**Calculated density and volume per atom for crystals that contain tellurium**

The following table gives density and volume per atom for 16 crystals that contain tellurium, as calculated by UPET at the PET-MAD-S 1.6 level. The mean atomic mass listed for each crystal follows directly from its formula.

| crystal | density (g/cm³) | volume per atom (Å³) | mean atomic mass (u) |
|---|---|---|---|
| Cu6TeSeS4 (P3m1) | 5.280 | 18.8 | 60 |
| Ga2TeS2 (I4/mmm) | 5.481 | 20.1 | 66 |
| Zn3CdTeSe2S (Pmm2) | 5.258 | 24.7 | 78 |
| HfSn3TeSe2S5 (P1) | 5.306 | 25.6 | 82 |
| ZnCu2SiTe4 (I-42m) | 5.693 | 26.7 | 91 |
| Ga2TeSe (Fmmm) | 5.370 | 26.7 | 87 |
| Mg3Cd3TeSe2S3 (P31m) | 4.092 | 26.8 | 66 |
| Cd2Pb2TeSe2S (P4/mmm) | 7.319 | 27.1 | 120 |
| Ag3Te2C3SN3 (Cm) | 3.513 | 27.1 | 57 |
| TeSe (P4/mmm) | 6.252 | 27.4 | 103 |
| Pb6TeSe2S3 (C2/m) | 7.682 | 29.3 | 135 |
| TlAgTe2 (I-4m2) | 7.997 | 29.5 | 142 |
| In3AgAs2Te2 (P-4m2) | 5.730 | 31.1 | 107 |
| GeSb2Te3Se (Imm2) | 5.859 | 31.5 | 111 |
| LiInTe2 (P3m1) | 4.765 | 32.8 | 94 |
| CsNaTe (P4/nmm) | 3.912 | 40.1 | 94 |

Crystals with a larger volume per atom tend to have a higher mean atomic mass. CsNaTe and Pb6TeSe2S3 do not follow this tendency. The volume per atom of CsNaTe is larger (40.1 Å³ vs. 29.3 Å³), yet its mean atomic mass is lower than that of Pb6TeSe2S3 (94 u vs. 135 u). Volume per atom: maximum 40.1 Å³ for CsNaTe, minimum 18.8 Å³ for Cu6TeSeS4. Volume per atom is almost equal for Ag3Te2C3SN3 (27.1 Å³) and TeSe (27.4 Å³), whereas mean atomic mass is 57 u and 103 u respectively. The 8 crystals that contain sulfur have a mean volume per atom of 24.9 Å³. For the others, the mean is 30.7 Å³.